For each of 13 point defects in crystals that contain zinc, the table gives the maximum gap near the Fermi level, change in volume per atom and distance to the site's neighbours as calculated with PBE in the unnamed plane-wave code.

```json
[
  {"crystal": "ZnHg2Te3", "crystal structure": "C2", "defect": "Cd-doped, cell of 24 atoms", "max. gap near the Fermi level (eV)": 0.60, "change in volume (%)": -1.7, "mean distance to neighbours (Å)": 2.81},
  {"crystal": "ZnCdTe2", "crystal structure": "R3m", "defect": "14.3% Al", "max. gap near the Fermi level (eV)": 0.70, "change in volume (%)": -0.3, "mean distance to neighbours (Å)": 2.68},
  {"crystal": "MgZn2HgTe4", "crystal structure": "P-4m2", "defect": "Cu-doped, cell of 32 atoms", "max. gap near the Fermi level (eV)": 0.59, "change in volume (%)": -1.0, "mean distance to neighbours (Å)": 2.61},
  {"crystal": "NaZnP", "crystal structure": "P4/nmm", "defect": "Li-doped, +3% biaxial strain in the (001) plane, cell of 24 atoms", "max. gap near the Fermi level (eV)": 0.80, "change in volume (%)": -0.1, "mean distance to neighbours (Å)": 2.56},
  {"crystal": "ZnCdAs4", "crystal structure": "F222", "defect": "P-doped, cell of 24 atoms", "max. gap near the Fermi level (eV)": 0.23, "change in volume (%)": -0.9, "mean distance to neighbours (Å)": 2.46},
  {"crystal": "ZnSiO3", "crystal structure": "C2/m", "defect": "Cl-doped, cell of 30 atoms", "max. gap near the Fermi level (eV)": 2.46, "change in volume (%)": 5.1, "mean distance to neighbours (Å)": 2.36},
  {"crystal": "ZnF2", "crystal structure": "rutile", "defect": "Hg-doped, cell of 48 atoms", "max. gap near the Fermi level (eV)": 2.95, "change in volume (%)": 2.5, "mean distance to neighbours (Å)": 2.29},
  {"crystal": "MgZn2CdO4", "crystal structure": "Amm2", "defect": "12.5% Ag", "max. gap near the Fermi level (eV)": 0.39, "change in volume (%)": -0.2, "mean distance to neighbours (Å)": 2.24},
  {"crystal": "InGaZnO4", "crystal structure": "R3m", "defect": "Cd-doped, cell of 49 atoms", "max. gap near the Fermi level (eV)": 1.03, "change in volume (%)": 1.3, "mean distance to neighbours (Å)": 2.20},
  {"crystal": "Mg4Zn3O7", "crystal structure": "C2/m", "defect": "N-doped, cell of 42 atoms", "max. gap near the Fermi level (eV)": 1.86, "change in volume (%)": 0.2, "mean distance to neighbours (Å)": 2.12},
  {"crystal": "ZnAl6SiN8", "crystal structure": "Pm", "defect": "O-doped, cell of 32 atoms", "max. gap near the Fermi level (eV)": 3.17, "change in volume (%)": 1.2, "mean distance to neighbours (Å)": 2.00},
  {"crystal": "ZnO", "crystal structure": "wurtzite", "defect": "25% Mg", "max. gap near the Fermi level (eV)": 1.16, "change in volume (%)": -0.3, "mean distance to neighbours (Å)": 1.99},
  {"crystal": "MgZn5O6", "crystal structure": "Cm", "defect": "Al-doped, cell of 36 atoms", "max. gap near the Fermi level (eV)": 1.10, "change in volume (%)": -0.1, "mean distance to neighbours (Å)": 1.81}
]
```

The maximum gap near the Fermi level ranges from 0.23 eV for P-doped ZnCdAs4 to 3.17 eV for O-doped ZnAl6SiN8. Where the maximum gap near the Fermi level is larger, the change in volume per atom is generally larger too. The tendency does not hold for ZnO with 25% Mg and Li-doped NaZnP. Here the crystal with the larger maximum gap near the Fermi level, ZnO with 25% Mg (1.16 eV against 0.80 eV), has the smaller change in volume per atom (-0.3 % against -0.1 %). Another exception is found for Cd-doped ZnHg2Te3 and P-doped ZnCdAs4. Of the two, Cd-doped ZnHg2Te3 has the larger maximum gap near the Fermi level, at 0.60 eV against 0.23 eV, but its change in volume per atom (-1.7 %) is smaller than that of P-doped ZnCdAs4 (-0.9 %).